### Computed mean nearest-neighbour distance, elastic constant C13 and shear modulus for crystals of space group I4/mmm that contain oxygen

The table lists mean nearest-neighbour distance, elastic constant C13 and shear modulus for 11 crystals of space group I4/mmm that contain oxygen, all calculated with PBEsol in Quantum ESPRESSO.

```
crystal    mean nearest-neighbour distance (Å)  C13 (GPa)  shear modulus (GPa)
Sr2TiO4                                 2.0966         83                80.42
Mg3ZnO4                                 2.1015        109               109.35
Mg4ZnO5                                 2.1027        104               112.27
Na2HgO2                                 2.1188         23                23.66
K2SrSb2O7                               2.1357         44                53.75
InO                                     2.1884         57                24.35
K2HgO2                                  2.2250         22                15.88
Ba2ZrO4                                 2.2452         71                59.28
Rb2HgO2                                 2.2749         21                12.65
Cs2HgO2                                 2.3149         22                 9.38
Sr4Sb2O                                 2.8234         24                30.15
```

On the whole, the crystals with a higher shear modulus are also those with a higher elastic constant C13, with some exceptions. Compare Mg4ZnO5 with Mg3ZnO4: Mg4ZnO5 has the higher shear modulus, 112.27 GPa against 109.35 GPa, and still its elastic constant C13 (104 GPa) is lower than that of Mg3ZnO4 (109 GPa).